### Volume per atom and density, crystals of space group P6_3/mmc

Calculated with PBEsol in VASP: volume per atom and density for 10 crystals of space group P6_3/mmc.

```
crystal  volume per atom (Å³)  density (g/cm³)
SrSnPb                   33.5              6.8
BaZrSe3                  27.1              5.7
BaLiP                    24.7              3.9
ScTe                     24.4              5.9
Ga2W                     16.4             10.9
ScZn3                    15.7              6.4
NiAu3                    15.4             17.5
Nb4InC3                  13.2              8.2
AgB                      12.3              8.0
Co2W                     11.6             14.4
```

SrSnPb has the largest volume per atom at 33.5 Å³. Co2W has the smallest volume per atom at 11.6 Å³. On the whole, density runs against volume per atom: the larger the volume per atom, the lower the density, with exceptions. One exception: the volume per atom of SrSnPb is larger than that of BaLiP, 33.5 Å³ against 24.7 Å³, yet its density, 6.8 g/cm³, is higher than 3.9 g/cm³. Although its volume per atom is larger, SrSnPb is denser than BaLiP. The reason is its higher mean atomic mass, 137.84 u against 58.41 u. Volume per atom is almost the same for ScZn3 and NiAu3, 15.7 Å³ and 15.4 Å³, while density differs clearly: 6.4 g/cm³ against 17.5 g/cm³.